rev-vdW-DF2 calculations in CP2K 2026.2 supply the minimum direct gaps for the 8 crystals of two elements of this table. The geometries used here had been relaxed with r2SCAN. Mean atomic masses come from the chemical formulas, not from the calculations.

```
crystal  structure  mean atomic mass (u)  minimum direct gap (eV)
Al2O3         R-3c                    20                      6.3
SiO2        C222_1                    20                      5.4
ZrO2        P2_1/c                    41                      3.7
SiC           P3m1                    20                      3.2
ZnS            R3m                    49                      2.0
In2O3         R-3c                    56                      1.1
Ga3Fe     P4_2/mnm                    66                      0.7
Sb2O5       P2_1/c                    46                      0.4
```

- The mean atomic mass mostly falls as the minimum direct gap rises across the table.
- In2O3 runs against this: its minimum direct gap is larger than that of Sb2O5 (1.1 eV against 0.4 eV), yet its mean atomic mass is higher (56 u against 46 u).
- Al2O3 has the largest minimum direct gap in the table (6.3 eV). The smallest belongs to Sb2O5 (0.4 eV).